Ionisation energy and band gap of films with (11-20) faces that contain sulfur

The table below collects the ionisation energy and band gap for 9 films with (11-20) faces that contain sulfur, computed with WC in GPAW. Before any of these calculations, the crystal structures had been relaxed with PBE, which is another method.

```
crystal           crystal structure    film  ionisation energy (eV)  band gap (eV)
ZnS(11-20)                 wurtzite   3.8 Å                   6.390           3.29
Zn2SeS(11-20)                   R3m   4.0 Å                   6.034           2.83
Cd2HgSeS2(11-20)               P3m1   4.3 Å                   5.821           1.68
Cd2SeS(11-20)                   R3m   6.4 Å                   5.794           1.54
Pb2TeS(11-20)                  R-3m   8.9 Å                   4.805           1.17
GaAuTeS(11-20)                  R3m   8.5 Å                   5.324           1.11
SnPb2SeS2(11-20)               P3m1   8.5 Å                   4.354           1.01
KBiS2(11-20)                   R-3m   6.2 Å                   4.222           0.88
In2CS(11-20)                    R3m  11.5 Å                   4.733           0.29
```

Nothing in the table has an ionisation energy above that of ZnS(11-20), 6.390 eV, or below that of KBiS2(11-20), 4.222 eV. As a rough rule in this table, a higher ionisation energy goes along with a larger band gap, with some exceptions. Not every pair fits. With 5.324 eV, GaAuTeS(11-20) has a higher ionisation energy than Pb2TeS(11-20) (4.805 eV), and still its band gap of 1.11 eV is smaller than that of Pb2TeS(11-20), 1.17 eV.